Crystals that contain tin: calculated density, bulk modulus and longitudinal speed of sound

In the table below are the density, bulk modulus and longitudinal speed of sound of 12 crystals that contain tin. These values were not taken from elsewhere but calculated by us with GFN1-xTB in tblite.

```
crystal           density (g/cm³)  bulk modulus (GPa)  longitudinal speed of sound (km/s)
Si9GeSn6 (R3m)               4.13                  60                                4.25
Si3GeSn4 (Cm)                4.78                  61                                4.28
SiGe2Sn3 (Imm2)              5.21                  65                                4.21
Si2Ge4SnPb (I-4)             5.35                  69                                4.51
Si6GeSn5 (P31m)              4.39                  72                                4.88
Si5Ge6Sn (P3m1)              4.03                  72                                5.38
Ge8Sn3C (Pm)                 5.74                  73                                4.16
Si3GeSn2 (Imm2)              4.28                  73                                4.97
Si4GeSn (Pmma)               3.53                  78                                5.87
Si5Ge2Sn (Amm2)              3.57                  78                                5.87
Si5Sn (I-4m2)                3.07                  81                                6.49
Si9Sn (I-4)                  2.72                  86                                7.27
```

The longitudinal speed of sound ranges from 4.16 km/s for Ge8Sn3C up to 7.27 km/s for Si9Sn. There is a general tendency for the density to be lower where the longitudinal speed of sound is higher, even if not every crystal follows it. This tendency does not hold everywhere. Si2Ge4SnPb has a higher longitudinal speed of sound than Si9GeSn6 (4.51 km/s against 4.25 km/s), yet its density of 5.35 g/cm³ is higher than the 4.13 g/cm³ of Si9GeSn6.